## Results for zirconium-doped crystals: maximum atomic spin moment, change in volume per atom and distance to the site's neighbours

For 9 zirconium-doped crystals, maximum atomic spin moment, change in volume per atom and distance to the site's neighbours were calculated with PBE in the unnamed code and are tabulated below.

| crystal | crystal structure | defect | max. spin moment of an atom (μB) | change in volume (%) | mean distance to neighbours (Å) |
|---|---|---|---|---|---|
| GdYSb2 | R-3m | Zr-doped, cell of 28 atoms | 6.95 | −1.711 | 3.005 |
| LaYTa2O8 | C2 | Zr-doped, cell of 48 atoms | 0.30 | −1.138 | 2.330 |
| Y2Si2O7 | P2_1/m | Zr-doped, cell of 44 atoms | 0.42 | −0.693 | 2.318 |
| YScTa2O8 | P2 | Zr-doped, cell of 48 atoms | 0.10 | 0.197 | 2.155 |
| ScFe2BiO6 | R3 | Zr-doped, cell of 40 atoms | 3.66 | 0.709 | 2.128 |
| Na3ScCl6 | P2_1/c | Zr-doped, cell of 40 atoms | 0.53 | 0.725 | 2.559 |
| TiAlO3 | R-3 | Zr-doped, cell of 40 atoms | 0.77 | 1.776 | 2.109 |
| Na3VO4 | I-42m | Zr-doped, cell of 32 atoms | 0.17 | 3.568 | 1.973 |
| VO2 | P4_2/mnm | Zr-doped, cell of 24 atoms | 0.91 | 3.832 | 2.085 |

Broadly, a crystal with a larger distance to the site's neighbours has a smaller change in volume per atom. Compared with Zr-doped Y2Si2O7, Zr-doped Na3ScCl6 has a larger distance to the site's neighbours (2.559 Å, 2.318 Å) and still a larger change in volume per atom (0.725 %, −0.693 %).